Entries: 12 crystals that contain molybdenum. Columns: density of states near the Fermi level and Fermi velocity, as calculated with PBEsol in Quantum ESPRESSO 7.5. Structures were relaxed beforehand with PBE. The mean atomic mass follows directly from the formula and is not a calculated value.

```
crystal,structure,DOS within 0.2 eV of the Fermi level (states/eV per atom),mean atomic mass (u),mean Fermi velocity (×10⁵ m/s)
WMo2,Fmmm,0.58,125.2,7.11
TaMoN2,P-3m1,0.40,76.2,6.06
AlCuMo2,P4/mmm,0.50,70.6,5.53
HgMoSbN,P3m1,0.50,108.1,4.57
W2Mo,Fmmm,0.52,154.5,7.21
WMoN2,Pmm2,0.53,77.0,5.40
WMo,Cmmm,0.55,139.9,7.61
NbWMo,Fmm2,0.50,124.2,7.57
RuMoN2,P3m1,0.75,56.3,2.08
MoN,WC type,0.56,55.0,6.18
TaWMo,Fmm2,0.49,153.6,7.49
TaMoN2,Imm2,0.35,76.2,4.91
```

The density of states near the Fermi level is highest for RuMoN2 and lowest for TaMoN2 (Imm2), at 0.75 states/eV per atom and 0.35 states/eV per atom. Across these entries the mean atomic mass and the density of states near the Fermi level vary without a clear pattern between them.

WMoN2 (mean atomic mass 77.0 u, density of states near the Fermi level 0.53 states/eV per atom) and TaMoN2 (Imm2) (mean atomic mass 76.2 u, density of states near the Fermi level 0.35 states/eV per atom) match in mean atomic mass but not in density of states near the Fermi level. Of the entries, 3 contain tantalum. Their density of states near the Fermi level averages 0.41 states/eV per atom, that of the others 0.55 states/eV per atom.